### Crystals of space group P6_3/mmc: densities

For 19 crystals of space group P6_3/mmc, the densities were calculated with PBEsol in VASP. The values are given below. The mean atomic mass is not a calculated result. It follows from the formula.

| crystal | mean atomic mass (u) | density (g/cm³) |
|---|---|---|
| Os | 190.23 | 22.61 |
| Re2C | 128.14 | 18.60 |
| Hf2B | 122.60 | 13.34 |
| Hf2S | 129.68 | 11.45 |
| LiAlAu | 76.96 | 8.84 |
| Nb2SnC | 79.13 | 8.46 |
| BiTe | 168.29 | 6.95 |
| Al2Ru | 51.68 | 6.12 |
| InSe | 96.90 | 5.45 |
| GaAs | 72.32 | 5.39 |
| CuF | 41.27 | 5.12 |
| Sc2In | 68.24 | 5.07 |
| SiGe | 50.36 | 4.05 |
| Ba | 137.33 | 3.91 |
| KF | 29.05 | 2.12 |
| NaCl | 29.22 | 1.81 |
| Mg | 24.30 | 1.79 |
| KCl | 37.27 | 1.64 |
| N | 14.01 | 0.87 |

- As a rule, the density rises with the mean atomic mass in this table.
- Ba and LiAlAu run against this. Ba has the higher mean atomic mass (137.33 u against 76.96 u), but its density, 3.91 g/cm³, is lower than the 8.84 g/cm³ of LiAlAu.
- The volume per atom of Ba is 58.3 Å³, that of LiAlAu is 14.4 Å³. Since density is the mean atomic mass divided by this volume, the greater room taken by the atoms of Ba makes it the less dense crystal, although its atoms are heavier.
- Os has the highest density (22.61 g/cm³) and N the lowest density (0.87 g/cm³).